Listed below are the Fermi velocity and density of states near the Fermi level of 10 elemental crystals. All values were obtained from calculations with MS2 in GPAW 26.7.0. Prior to these calculations, all structures were relaxed with r2SCAN.

```
crystal	structure	mean Fermi velocity (×10⁵ m/s)	DOS within 0.2 eV of the Fermi level (states/eV per atom)
Pb	bcc	13.4	0.6
Tl	hcp	11.3	0.4
Cu	fcc	10.9	0.3
Cu	hcp	9.6	0.3
Ir	fcc	8.0	0.9
Ta	bcc	6.0	1.3
Mo	fcc	5.4	1.2
Mo	hcp	5.2	1.2
Zr	fcc	4.8	1.5
Pd	fcc	3.0	2.1
```

As a rule, the crystals with the higher density of states near the Fermi level are those with the lower Fermi velocity. This does not hold for Pb and Cu (hcp). The density of states near the Fermi level of Pb is higher (0.6 states/eV per atom against 0.3 states/eV per atom), but its Fermi velocity is higher (13.4 ×10⁵ m/s against 9.6 ×10⁵ m/s).